# On the density and volume per atom of crystals that contain antimony

Calculations with PBE in the unnamed plane-wave code yield the density and volume per atom of 12 crystals that contain antimony, which the table collects. Unlike the other columns, the mean atomic mass is taken from the formula, not from the calculations.

```
crystal     structure  density (g/cm³)  mean atomic mass (u)  volume per atom (Å³)
Be2SbCl          Cmmm             3.58                    44                  20.3
SbP       zinc blende             4.00                    76                  31.7
In3Sb          P6/mmm             5.03                   117                  38.5
Ga4SbAs3         P3m1             5.14                    78                  25.2
GaSb      zinc blende             5.30                    96                  30.0
In3SbAs2         P3m1             5.35                   103                  31.9
In3SbAs2        I-4m2             5.36                   103                  31.8
GaIn3SbN       P4/mmm             6.05                    92                  25.2
GeSb2Te4          R3m             6.07                   118                  32.3
Ga2Sb          P6/mmm             6.39                    87                  22.6
SbSe3      Cu3Au type             6.67                    90                  22.3
EuCd2Sb2        P-3m1             6.79                   124                  30.4
```

No crystal here exceeds In3Sb in volume per atom, and none falls below Be2SbCl. On the whole, a larger volume per atom goes with a higher mean atomic mass. SbP and GaIn3SbN depart from this pattern. The volume per atom is larger for SbP (31.7 Å³) than for GaIn3SbN (25.2 Å³), yet the mean atomic mass of SbP, at 76 u, is lower than the 92 u found for GaIn3SbN.